Table: mean nearest-neighbour distance and surface energy for films that contain chromium

The table lists mean nearest-neighbour distance and surface energy for 15 films that contain chromium, calculated with SevenNet-0 in SevenNet 0.13.0.

\begin{tabular}{lrrrr}
\hline
crystal & crystal structure & film & mean nearest-neighbour distance (Å) & surface energy (J/m²) \\
\hline
Cr5W2(110) & C2/m & 8.0 Å & 2.3750 & 3.329 \\
CrB4(110) & Immm & 7.2 Å & 1.7717 & 2.400 \\
Ti2CrN3(001) & Immm & 17.5 Å & 2.0324 & 1.990 \\
CrP(100) & Pnma & 7.9 Å & 2.2909 & 1.921 \\
CrSi(001) & P2\_13 & 9.1 Å & 2.3399 & 1.803 \\
Cr2WSi6(001) & C222 & 19.2 Å & 2.4606 & 1.451 \\
Cr2MoGe6(001) & C222 & 13.4 Å & 2.5692 & 0.912 \\
Nb2CrCN2(010) & Imm2 & 6.5 Å & 2.0612 & 0.891 \\
CrAu3(111) & Cu3Au type & 9.3 Å & 2.8469 & 0.706 \\
VCrO4(110) & I4\_1md & 4.6 Å & 1.8067 & 0.633 \\
CrSb2(010) & Pnnm & 6.9 Å & 2.6523 & 0.622 \\
CrPdSb2(10-10) & P-3m1 & 7.1 Å & 2.6974 & 0.562 \\
YCrO4(001) & I4\_1/a & 8.4 Å & 1.8204 & 0.472 \\
Sr3CrN3(0001) & P6\_3/m & 13.1 Å & 2.1127 & 0.330 \\
NaCrSe2(11-20) & R-3m & 3.8 Å & 2.5559 & 0.324 \\
\hline
\end{tabular}

The surface energy ranges from 0.324 J/m² for NaCrSe2(11-20) to 3.329 J/m² for Cr5W2(110). In this set, mean nearest-neighbour distances do not follow surface energies in any clear way.